The values of transverse speed of sound, c-axis lattice thermal conductivity at 300 K and elastic constant C12 below were calculated, not measured. They cover 7 crystals that contain oxygen and were obtained with PET-OMAD-S in UPET.

| crystal | structure | transverse speed of sound (km/s) | c-axis lattice thermal conductivity at 300 K (W/(m K)) | C12 (GPa) |
|---|---|---|---|---|
| Bi2SeO2 | I4/mmm | 1.8 | 1 | 63.18 |
| NaNbO3 | R3c | 3.4 | 4 | 72.60 |
| RbTlO2 | R-3m | 1.9 | 3 | 75.79 |
| AlCuO2 | P6_3/mmc | 3.9 | 47 | 80.44 |
| NaCoO2 | R-3m | 4.1 | 11 | 95.73 |
| BeO | wurtzite | 6.9 | 344 | 125.42 |
| BeO | P4_2/mnm | 6.3 | 251 | 148.82 |

Of all entries, BeO (P4_2/mnm) has the highest elastic constant C12 (148.82 GPa). Bi2SeO2 has the lowest (63.18 GPa). The elastic constant C12 and the transverse speed of sound tend to rise together. One exception involves RbTlO2 and NaNbO3. Of the two, RbTlO2 has the higher elastic constant C12, 75.79 GPa to 72.60 GPa. Its transverse speed of sound, at 1.9 km/s, is lower than the 3.4 km/s of NaNbO3.